Data for crystals of space group P-4m2 that contain arsenic: band gap, lattice parameter c and mean nearest-neighbour distance

I used VASP with r2SCAN+D4 to calculate the band gap, lattice parameter c and mean nearest-neighbour distance of 6 crystals of space group P-4m2 that contain arsenic. The table collects the results.

```
crystal	band gap (eV)	c (Å)	mean nearest-neighbour distance (Å)
GaBAs2	0.728	5.3478	2.2089
GaAlAs2	1.492	5.6436	2.4458
AlInAs2	1.264	5.8718	2.5051
Ga2SbAs	0.295	5.8824	2.5196
GaInAs2	0.358	5.8930	2.5084
In2AsP	0.587	5.9789	2.5780
```

No crystal here has a band gap above that of GaAlAs2 (1.492 eV) or below that of Ga2SbAs (0.295 eV). I find that a larger mean nearest-neighbour distance usually goes with a smaller band gap here.

I note GaAlAs2 and GaBAs2 as one departure from the rule. The mean nearest-neighbour distance of GaAlAs2 (2.4458 Å) is larger than that of GaBAs2 (2.2089 Å), and still its band gap, 1.492 eV, is larger than 0.728 eV. The crystals AlInAs2 and GaInAs2 have nearly the same mean nearest-neighbour distance (2.5051 Å and 2.5084 Å), but their band gap differs clearly: 1.264 eV against 0.358 eV.